## Computed defect formation energy and gap between filled and empty levels for point defects in crystals that contain gallium

For 8 point defects in crystals that contain gallium we calculated the defect formation energy and gap between filled and empty levels with PBE, using Quantum ESPRESSO. The results are collected in the table below.

```
crystal	crystal structure	defect	defect formation energy (eV)	gap between filled and empty levels (eV)
Al2GaN3	Cm	Al-on-Ga antisite (site 1 of 2), cell of 36 atoms	-1.9	3.259
GaAlN2	P3m1	Al-on-Ga antisite (site 2 of 3), cell of 48 atoms	-1.8	2.516
AlGa2InO6	Cm	In-on-Ga antisite (4-fold site), cell of 30 atoms	1.6	2.023
GaInAsP	R3m	P-on-Ga antisite, cell of 28 atoms	2.2	0.248
Al2Ga2As3P	P3m1	As-on-Al antisite (next to 1 As and 3 P), cell of 32 atoms	2.2	0.141
AlGa5In2N8	Pm	N vacancy (site 8 of 8), cell of 31 atoms	3.5	0.000
Al5Ga3Sb4P4	R3m	Al vacancy (site 3 of 5), cell of 47 atoms	2.7	0.000
Ga3As2P	P3m1	As interstitial, cell of 37 atoms	3.1	0.000
```

Group the rows into the 4 crystals that contain phosphorus and the rest. The first group has a mean gap between filled and empty levels of 0.097 eV, the second a mean of 1.950 eV. Sorting by gap between filled and empty levels and by defect formation energy gives broadly opposite orders, since crystals with a larger gap between filled and empty levels tend to have a lower defect formation energy. The defect energies are for neutral defects, with atoms exchanged against the pure elements.